**Crystals that contain selenium: band gap and volume per atom**

For 8 crystals that contain selenium, the table gives the band gap and volume per atom that r2SCAN calculations in the unnamed plane-wave code yield.

```json
[
  {"crystal": "MoSe2", "structure": "R3m", "band gap (eV)": 1.25, "volume per atom (Å³)": 21.83},
  {"crystal": "InSe2", "structure": "cubic Laves", "band gap (eV)": 0.00, "volume per atom (Å³)": 25.21},
  {"crystal": "WSe", "structure": "rock salt", "band gap (eV)": 0.00, "volume per atom (Å³)": 23.22},
  {"crystal": "Ca2SeO", "structure": "P4/mmm", "band gap (eV)": 2.51, "volume per atom (Å³)": 20.71},
  {"crystal": "YSe2", "structure": "Immm", "band gap (eV)": 0.54, "volume per atom (Å³)": 25.82},
  {"crystal": "PbSe2", "structure": "P6_322", "band gap (eV)": 0.00, "volume per atom (Å³)": 47.38},
  {"crystal": "Te3Se", "structure": "Cu3Au type", "band gap (eV)": 0.00, "volume per atom (Å³)": 26.24},
  {"crystal": "Mg3CdSe4", "structure": "I4/mmm", "band gap (eV)": 0.80, "volume per atom (Å³)": 21.24}
]
```

The volume per atom and the band gap tend to move in opposite directions: a larger volume per atom usually comes with a smaller band gap. Compare YSe2 with WSe: the volume per atom is 25.82 Å³ for YSe2 and 23.22 Å³ for WSe, while the band gap is 0.54 eV and 0.00 eV. So the crystal with the larger volume per atom here has the larger band gap.